### Table of band gaps for crystals with the antifluorite structure

This table collects calculated band gaps for 10 crystals with the antifluorite structure, obtained with HSE06@PBE in GPAW. Before these calculations, all structures had been relaxed with PBEsol. The column for mean atomic mass is derived from the formula alone.

| crystal | band gap (eV) | mean atomic mass (u) |
|---|---|---|
| Rb2S | 3.0 | 68 |
| Na2S | 3.5 | 26 |
| Rb2O | 3.0 | 62 |
| Sr2Si | 0.8 | 68 |
| Na2O | 3.5 | 21 |
| Li2Te | 3.1 | 47 |
| K2S | 3.4 | 37 |
| Mg2Si | 0.6 | 26 |
| Be2C | 1.9 | 10 |
| Ca2Si | 1.1 | 36 |

Replacing one element by the next in its group lowers the band gap at each step: Na2S 3.5 eV, K2S 3.4 eV, Rb2S 3.0 eV. The mean atomic mass does not follow the band gap in any clear way here.